PBE calculations in Quantum ESPRESSO gave the effective hole mass, refractive index, birefringence and mean nearest-neighbour distance listed here for 8 crystals that contain lead.

| crystal | hole mass (mₑ) | long-wavelength refractive index | birefringence, extraordinary less ordinary index | mean nearest-neighbour distance (Å) |
|---|---|---|---|---|
| PbTiO3 (R3m) | 0.58 | 2.664 | -0.21 | 1.9952 |
| ZrTiPb2O6 (P4mm) | 0.58 | 2.469 | -0.08 | 2.0428 |
| TiSnPb2O6 (R3m) | 0.86 | 2.583 | -0.04 | 2.0842 |
| Cd3PbF8 (Pm-3m) | 2.38 | 1.751 | 0.00 | 2.4131 |
| CdPb3F8 (Pm-3m) | 2.44 | 1.802 | 0.00 | 2.4707 |
| PbClF (P6_3/mmc) | 1.06 | 2.130 | 0.00 | 2.7155 |
| PbClF (P4/nmm) | 1.57 | 2.126 | -0.13 | 2.7493 |
| PbCl2 (rutile) | 1.36 | 2.003 | 0.05 | 2.9227 |

Crystals with a higher birefringence mostly have a lower refractive index. Compare TiSnPb2O6 and PbClF (P4/nmm): the birefringence is -0.04 against -0.13, so higher for TiSnPb2O6, but the refractive index of TiSnPb2O6, 2.583, is higher than the 2.126 of PbClF (P4/nmm). The 3 crystals that contain oxygen average -0.11 in birefringence, the others -0.02.